This table gives density of states near the Fermi level, density and mean nearest-neighbour distance for 9 crystals of two elements. The values are not measured. They were calculated with r2SCAN, using VASP 6.6.1.

```
crystal     structure  DOS within 0.2 eV of the Fermi level (states/eV per atom)  density (g/cm³)  mean nearest-neighbour distance (Å)
ZrC          wurtzite                                                      0.071            5.552                               2.2432
Ag2Sn    antifluorite                                                      0.381            8.181                               2.8040
LaGa2          P6/mmm                                                      0.456            6.448                               2.7673
Ti2Ag          I4/mmm                                                      0.578            6.587                               2.8313
ScNi3      Cu3Au type                                                      0.661            7.372                               2.6013
TaW              P3m1                                                      0.822           17.355                               2.7426
Nb3Ga      Cu3Au type                                                      1.123            8.440                               2.8940
Th3Na      Cu3Au type                                                      1.416            9.342                               3.5620
SmCd        CsCl type                                                      3.665            7.479                               3.3588
```

The highest density of states near the Fermi level in the table belongs to SmCd (3.665 states/eV per atom), and the lowest to ZrC (0.071 states/eV per atom). As a rule of thumb for this table, the higher the density of states near the Fermi level, the larger the mean nearest-neighbour distance. Not every pair of crystals follows it. Compare ScNi3 and Ag2Sn. ScNi3 has the higher density of states near the Fermi level, 0.661 states/eV per atom against 0.381 states/eV per atom. Its mean nearest-neighbour distance, however, is smaller: 2.6013 Å against 2.8040 Å.